Results for crystals of space group Pmm2 that contain oxygen: band gaps

For 10 crystals of space group Pmm2 that contain oxygen, the band gaps were calculated with PBEsol in FLEUR. The results are given in the following table. The calculations were performed on structures that had been relaxed beforehand with PBE. The mean atomic mass listed in the table is obtained from the formula and not from the calculations.

| crystal | band gap (eV) | mean atomic mass (u) |
|---|---|---|
| AlBiO3 | 0.00 | 56.8 |
| BaCaHf2O6 | 3.53 | 63.0 |
| KScHf2O6 | 3.56 | 53.7 |
| KScSn2O6 | 1.38 | 41.7 |
| SrTi2PbO6 | 2.21 | 48.7 |
| BaHf2SnO6 | 3.16 | 70.9 |
| CaSn2PbO6 | 1.04 | 58.1 |
| SrSn2PbO6 | 0.90 | 62.8 |
| BaSn2PbO6 | 0.65 | 67.8 |
| Zr2HfTiO8 | 2.27 | 44.7 |

- The band gap ranges from 0.00 eV for AlBiO3 to 3.56 eV for KScHf2O6.
- Comparing band gap with mean atomic mass across the table does not reveal a consistent trend.
- Where only one element changes, moving down a group of the periodic table, the band gap falls at each step: CaSn2PbO6 1.04 eV, SrSn2PbO6 0.90 eV, BaSn2PbO6 0.65 eV.